The table below lists the elastic constant C13, volume per atom, elastic constant C11 and elastic constant C33 of 9 crystals of space group P4/mmm, calculated with SevenNet-0 in SevenNet. Calculations of this kind do not show whether all of these crystals can be made, and some of them exist only on paper.

```
crystal    C13 (GPa)  volume per atom (Å³)  C11 (GPa)  C33 (GPa)
SnPb3Te4        7.92                34.811      65.35      100.1
HfVGe2         12.89                18.258     149.32      309.5
Al4CuRu       100.94                16.967     130.30      150.5
Hf2CoCu       125.56                16.165     185.31      163.7
Ba2RuSnO6      97.74                14.152     219.20      231.2
SrCaSn2O6      77.00                13.671     271.82      273.2
NiPt          212.97                13.385     371.53      292.5
KSrTi2O6      101.06                12.344     261.29      283.0
Cd2Fe6CN      122.41                11.646     314.50      300.1
```

Cd2Fe6CN and SnPb3Te4 mark the lower and upper limits of the volume per atom, with 11.646 Å³ and 34.811 Å³ respectively. On the whole, the higher the elastic constant C11, the smaller the volume per atom.

Compare HfVGe2 and Al4CuRu. The elastic constant C11 of HfVGe2 (149.32 GPa) is higher than that of Al4CuRu (130.30 GPa), but the volume per atom of HfVGe2 (18.258 Å³) is larger than that of Al4CuRu (16.967 Å³). For the other crystals the mean volume per atom is 14.794 Å³, whereas the 3 crystals that contain tin average 20.878 Å³.